Log entry: net spin moments per atom of crystals that contain zirconium

Table of net spin moments per atom for 15 crystals that contain zirconium. The calculations were done in GPAW with LDA. The crystal structures were relaxed beforehand with PBEsol. The column for mean atomic mass is just taken from the formula, no calculation involved.

```json
[
  {"crystal": "ZrTiCr2N4 (Pmm2)", "mean atomic mass (u)": 37.39, "net moment per atom (μB)": 0.52},
  {"crystal": "ZrTi2CrC4 (C2/m)", "mean atomic mass (u)": 35.87, "net moment per atom (μB)": 0.09},
  {"crystal": "Zr2TiWO8 (Pm)", "mean atomic mass (u)": 45.18, "net moment per atom (μB)": 0.00},
  {"crystal": "SrZrFe4Ge4 (C2/m)", "mean atomic mass (u)": 69.27, "net moment per atom (μB)": 0.66},
  {"crystal": "ZrCrAgS4 (P2/m)", "mean atomic mass (u)": 54.19, "net moment per atom (μB)": 0.42},
  {"crystal": "Zr2GaFe3 (P6_3/mmc)", "mean atomic mass (u)": 69.95, "net moment per atom (μB)": 0.56},
  {"crystal": "Zr2FeBiTe2 (P-4m2)", "mean atomic mass (u)": 117.08, "net moment per atom (μB)": 0.34},
  {"crystal": "ZrCrAgS4 (Imma)", "mean atomic mass (u)": 54.19, "net moment per atom (μB)": 0.43},
  {"crystal": "Zr2HfVS8 (C222)", "mean atomic mass (u)": 55.70, "net moment per atom (μB)": 0.08},
  {"crystal": "ZrHfTiMoO8 (P2)", "mean atomic mass (u)": 45.13, "net moment per atom (μB)": 0.16},
  {"crystal": "ZrCoSb (half-Heusler)", "mean atomic mass (u)": 90.64, "net moment per atom (μB)": 0.00},
  {"crystal": "ZrMn6Al3As3 (P-6m2)", "mean atomic mass (u)": 55.89, "net moment per atom (μB)": 0.81},
  {"crystal": "ZrMn2 (P6_3/mmc)", "mean atomic mass (u)": 67.03, "net moment per atom (μB)": 0.00},
  {"crystal": "SrZrFe2O6 (P4/mmm)", "mean atomic mass (u)": 38.65, "net moment per atom (μB)": 0.38},
  {"crystal": "ZrHfWMoO8 (P2)", "mean atomic mass (u)": 56.46, "net moment per atom (μB)": 0.22}
]
```

Splitting the table: the 4 crystals that contain iron average 0.49 μB in net spin moment per atom, the rest 0.25 μB. Sorting by net spin moment per atom leaves the mean atomic mass column without any clear trend.

One caveat: calculations of this type can't tell whether all of these crystals can be made, and some are only on paper.